### Computed lattice parameter b, lattice parameter c and net spin moment per atom outside the frozen 4f shells for crystals of space group Ibam that contain boron

The table lists the lattice parameter b, lattice parameter c and net spin moment per atom outside the frozen 4f shells of 7 crystals of space group Ibam that contain boron, calculated with PBE in VASP. The mean atomic mass requires no calculation, as the formula determines it.

```
crystal     b (Å)  c (Å)  net moment per atom, without frozen 4f (μB)  mean atomic mass (u)
Tm2MnB4    10.043   5.14                                         0.39                  62.3
Er2MnB4    10.111   5.16                                         0.38                  61.8
Nd2CrB4    10.730   5.38                                         0.36                  54.8
Tm2FeB4    10.312   5.06                                         0.25                  62.4
Sm2FeB4    10.816   5.22                                         0.24                  57.1
Sm2NiB2C2  10.441   5.14                                         0.00                  57.9
Tm2CoB4    10.431   5.04                                         0.00                  62.9
```

Crystals with a larger lattice parameter c tend to have a lower mean atomic mass. Er2MnB4 departs from this trend: its lattice parameter c of 5.16 Å exceeds the 5.14 Å of Sm2NiB2C2, yet its mean atomic mass of 61.8 u is higher than the 57.9 u of Sm2NiB2C2.

At the extremes of lattice parameter c lie Nd2CrB4, with 5.38 Å, and Tm2CoB4, with 5.04 Å. A mean lattice parameter c of 5.08 Å is found for the 3 crystals that contain thulium, against 5.22 Å for all others.